## Calculated density and volume per atom of crystals of two elements

The table below lists the density and volume per atom of 11 crystals of two elements, which I calculated with rev-vdW-DF2 in VASP. One column differs from the others: the mean atomic mass is given by the formula, not by the calculations.

| crystal | structure | mean atomic mass (u) | density (g/cm³) | volume per atom (Å³) |
|---|---|---|---|---|
| NaH | rock salt | 12 | 1.44 | 13.8 |
| Al2O3 | R-3c | 20 | 3.92 | 8.6 |
| TiO2 | P4_2/mnm | 27 | 4.21 | 10.5 |
| TiO | P4/mmm | 32 | 3.28 | 16.2 |
| Mg3Sb2 | P-3m1 | 63 | 4.00 | 26.2 |
| PtS2 | CdI2 type | 86 | 7.91 | 18.1 |
| InSe | P-6m2 | 97 | 5.39 | 29.8 |
| NbRh | P4/mmm | 98 | 10.44 | 15.6 |
| InPd | rock salt | 111 | 9.08 | 20.2 |
| HgS | zinc blende | 116 | 7.31 | 26.4 |
| HgTe | zinc blende | 164 | 7.60 | 35.9 |

Where the density is higher, the mean atomic mass is mostly higher as well. Compare NbRh and HgTe. The density is 10.44 g/cm³ for NbRh and 7.60 g/cm³ for HgTe, the mean atomic mass 98 u and 164 u. Here the crystal with the higher density has the lower mean atomic mass, contrary to the trend. Why is HgTe the less dense one despite its heavier atoms? Its volume per atom of 35.9 Å³ exceeds the 15.6 Å³ of NbRh, and that outweighs the extra mass. Likewise, PtS2 has a higher density than HgS, at 7.91 g/cm³ compared with 7.31 g/cm³, while its mean atomic mass, 86 u, is lower than that of HgS, which is 116 u. The heavier atoms of HgS would suggest a higher density, but they occupy more room (26.4 Å³ per atom against 18.1 Å³ for PtS2). That is what makes HgS the less dense of the two.